## Crystals of space group I4_1/amd: calculated Fermi velocity and lattice parameter c

Calculations with r2SCAN in GPAW 26.7.0 were carried out for 6 crystals of space group I4_1/amd, and the resulting Fermi velocity and lattice parameter c are collected below.

```
crystal,mean Fermi velocity (×10⁵ m/s),c (Å)
Bi,14.8,3.36
Sb,14.5,3.17
Ge,14.0,2.84
In,13.8,3.08
Sn,13.3,3.20
Pb,12.7,3.33
```

The Fermi velocity is highest for Bi, with 14.8 ×10⁵ m/s, and lowest for Pb, with 12.7 ×10⁵ m/s. Within this set, the Fermi velocity cannot be inferred from the lattice parameter c, as no clear relation between them is seen.